# Volume per atom, density, formation energy and density of states near the Fermi level of crystals of space group P4mm

The table below gives volume per atom, density, formation energy and density of states near the Fermi level for 11 crystals of space group P4mm. All values were obtained from optB86b-vdW calculations carried out in VASP.

| crystal | volume per atom (Å³) | density (g/cm³) | formation energy (eV/atom) | DOS within 0.2 eV of the Fermi level (states/eV per atom) |
|---|---|---|---|---|
| Cd4TeSeS2 | 23.83 | 6.3 | −0.462 | 0.12 |
| AlCu2Ag | 13.81 | 7.9 | −0.066 | 0.27 |
| Cu2AgPt | 13.95 | 12.8 | −0.017 | 0.35 |
| NiCu2Ag | 12.76 | 9.6 | 0.105 | 0.54 |
| AlCoCuW | 12.75 | 10.9 | 0.034 | 0.59 |
| Mn3GaCo3Si | 11.24 | 8.1 | −0.171 | 0.85 |
| Mn3GaCo3Ge | 11.67 | 8.6 | −0.070 | 0.91 |
| CrFeNiCu | 11.14 | 8.6 | 0.132 | 1.03 |
| Mn3GaCo3Sn | 12.55 | 8.8 | 0.026 | 1.06 |
| Mn3GaCo3Pb | 13.31 | 9.6 | 0.194 | 1.09 |
| ZnCrFeNi | 12.39 | 7.8 | 0.253 | 1.38 |

Crystals with a higher density of states near the Fermi level tend to have a higher formation energy as well, although the trend is not strict. An example that departs from the trend is Mn3GaCo3Si. Its density of states near the Fermi level of 0.85 states/eV per atom lies above the 0.35 states/eV per atom of Cu2AgPt, yet its formation energy is lower: −0.171 eV/atom against −0.017 eV/atom. Among these crystals, ZnCrFeNi has the highest density of states near the Fermi level, 1.38 states/eV per atom, and Cd4TeSeS2 the lowest, 0.12 states/eV per atom. A mean density of states near the Fermi level of 0.39 states/eV per atom is found for the 3 crystals that contain silver, compared with 0.88 states/eV per atom for the rest. The density of states near the Fermi level rises steadily through the series Mn3GaCo3Si 0.85 states/eV per atom, Mn3GaCo3Ge 0.91 states/eV per atom, Mn3GaCo3Sn 1.06 states/eV per atom, Mn3GaCo3Pb 1.09 states/eV per atom, in which one element moves down its group. Whether each of these crystals can actually be made is not shown by such calculations. Some of them are known only on paper.